## A table of crystals that contain molybdenum with their density of states near the Fermi level and density

We calculated the density of states near the Fermi level and density of 7 crystals that contain molybdenum with PBEsol in GPAW, and the table collects the results.

| crystal | DOS within 0.2 eV of the Fermi level (states/eV per atom) | density (g/cm³) |
|---|---|---|
| NbCr2MoN2 (P4mm) | 0.413 | 8.4 |
| KMoSO (R3m) | 0.451 | 5.0 |
| WMo (Cmmm) | 0.536 | 15.0 |
| Mo3C2 (P6_3/mmc) | 0.582 | 8.7 |
| Cr3Ga2Mo3 (R32) | 0.624 | 9.1 |
| CuIrWMo (Pmm2) | 0.665 | 15.8 |
| NbVMo2 (P2/m) | 0.723 | 9.2 |

Comparing any two crystals, the one with the higher density of states near the Fermi level usually has the higher density too. Cr3Ga2Mo3 and WMo go against this tendency: Cr3Ga2Mo3 has the higher density of states near the Fermi level (0.624 states/eV per atom against 0.536 states/eV per atom), yet its density, 9.1 g/cm³, is lower than that of WMo, 15.0 g/cm³.